Calculations with PBE, run in CP2K 2026.2, supply the effective electron mass and band gap of the 6 crystals that contain germanium in the table. We take the geometries from an earlier relaxation with PBEsol. The calculations play no part in the mean atomic mass, which the formula already gives.

| crystal | structure | mean atomic mass (u) | electron mass (mₑ) | band gap (eV) |
|---|---|---|---|---|
| ZrSi4GeO12 | C222 | 26 | 0.708 | 4.7 |
| SiGeO4 | Pmn2_1 | 27 | 0.364 | 2.8 |
| Hf2SiGeO8 | P3m1 | 49 | 0.599 | 3.7 |
| ZrHfGe2O6 | Pmm2 | 51 | 0.540 | 1.4 |
| HfGeO4 | C2/m | 53 | 0.504 | 3.5 |
| Ti2Pt2SiGe | R3m | 98 | 0.542 | 1.0 |

ZrSi4GeO12 has the largest band gap in the table, 4.7 eV, and Ti2Pt2SiGe the smallest, 1.0 eV. On the whole, the band gap falls as the mean atomic mass rises: where the mean atomic mass is higher, the band gap is mostly smaller. Hf2SiGeO8 and SiGeO4 run against this trend: Hf2SiGeO8 has the higher mean atomic mass (49 u against 27 u), yet its band gap is larger, 3.7 eV against 2.8 eV.